### Crystals of space group P-6m2 and their calculated longitudinal speed of sound and c-axis thermal expansion coefficient at 300 K

Calculated longitudinal speed of sound and c-axis thermal expansion coefficient at 300 K for 11 crystals of space group P-6m2 are given in the table. The calculations used PET-OMAD-S as implemented in UPET.

| crystal | longitudinal speed of sound (km/s) | c-axis thermal expansion coefficient at 300 K (×10⁻⁶/K) |
|---|---|---|
| Al3Rh | 5.5 | 13.2 |
| NbVN2 | 8.9 | 6.1 |
| NiCu3 | 5.2 | 16.4 |
| NiIr3 | 5.2 | 10.5 |
| Ta2MoN3 | 6.5 | 5.6 |
| ZrMoC2 | 7.8 | 3.7 |
| ZrHfN2 | 6.4 | 11.3 |
| NiRh3 | 6.0 | 8.6 |
| BaPdAs | 3.5 | 40.0 |
| Al2CuPt | 4.5 | 16.4 |
| ZrTiN2 | 8.0 | 9.7 |

There is a general tendency for the c-axis thermal expansion coefficient at 300 K to be smaller in crystals whose longitudinal speed of sound is higher, with some departures. Compare NbVN2 with ZrMoC2. The longitudinal speed of sound is 8.9 km/s for NbVN2 and 7.8 km/s for ZrMoC2, so it is higher for NbVN2, yet the c-axis thermal expansion coefficient at 300 K of NbVN2, 6.1 ×10⁻⁶/K, is larger than the 3.7 ×10⁻⁶/K of ZrMoC2. The c-axis thermal expansion coefficient at 300 K ranges from 3.7 ×10⁻⁶/K for ZrMoC2 to 40.0 ×10⁻⁶/K for BaPdAs.